### Surface energy and mean nearest-neighbour distance for films with (001) faces

The table below lists the surface energy and mean nearest-neighbour distance of 12 films with (001) faces, calculated with MEAM in LAMMPS.

```
crystal     crystal structure    film  surface energy (J/m²)  mean nearest-neighbour distance (Å)
Y(001)                    fcc  10.0 Å                    1.7                                3.492
Zr(001)                   fcc   8.9 Å                    2.5                                3.036
MgAl(001)               Fd-3m  10.6 Å                    0.7                                2.922
Al(001)                   fcc   4.0 Å                    0.8                                2.860
Pt(001)                   fcc   6.0 Å                    2.3                                2.741
Mo(001)                   bcc   9.5 Å                    2.9                                2.723
W(001)                    bcc   4.7 Å                    3.9                                2.711
Rh(001)                   fcc  17.2 Å                    2.9                                2.687
NiCu2(001)             I4/mmm   5.3 Å                    1.4                                2.498
FeNi2(001)             I4/mmm  21.2 Å                    2.1                                2.474
FeCo(001)                Cmme   7.9 Å                    2.4                                2.428
AlN(001)            rock salt   6.1 Å                    1.6                                2.046
```

For mean nearest-neighbour distance, the extremes are Y(001) with 3.492 Å and AlN(001) with 2.046 Å. In this set of crystals, the mean nearest-neighbour distance does not follow the surface energy in any clear way.